# Crystals of space group P6_3mc that contain carbon: calculated density, formation energy, effective hole mass and lattice parameter a

We calculated the density, formation energy, effective hole mass and lattice parameter a of 11 crystals of space group P6_3mc that contain carbon with r2SCAN as implemented in VASP, and the table that follows reports the values obtained.

| crystal | density (g/cm³) | formation energy (eV/atom) | hole mass (mₑ) | a (Å) |
|---|---|---|---|---|
| CuTeCN | 3.9 | 0.299 | 0.4 | 4.30 |
| CuSeCN | 3.6 | 0.213 | 0.6 | 4.02 |
| CuCSN | 3.0 | 0.080 | 0.8 | 3.78 |
| SnC | 6.7 | 0.694 | 0.2 | 3.57 |
| NbInC2 | 6.2 | 0.334 | 0.6 | 3.56 |
| TaGaC2 | 8.4 | 0.142 | 2.8 | 3.41 |
| SiSnC2 | 5.4 | 0.342 | 0.5 | 3.33 |
| VGaC2 | 5.0 | 0.254 | 0.5 | 3.28 |
| Si2SnC3 | 4.8 | 0.156 | 0.6 | 3.24 |
| GeC | 5.9 | 0.312 | 0.4 | 3.23 |
| SiC | 3.2 | −0.362 | 0.6 | 3.08 |

Of all the crystals listed, CuTeCN shows the largest lattice parameter a (4.30 Å) and SiC the smallest (3.08 Å). No evident connection between the formation energy and the lattice parameter a can be read from the table. In SiC 3.08 Å, GeC 3.23 Å, SnC 3.57 Å, where only one element changes from one member of its group to the next, the lattice parameter a becomes larger step by step.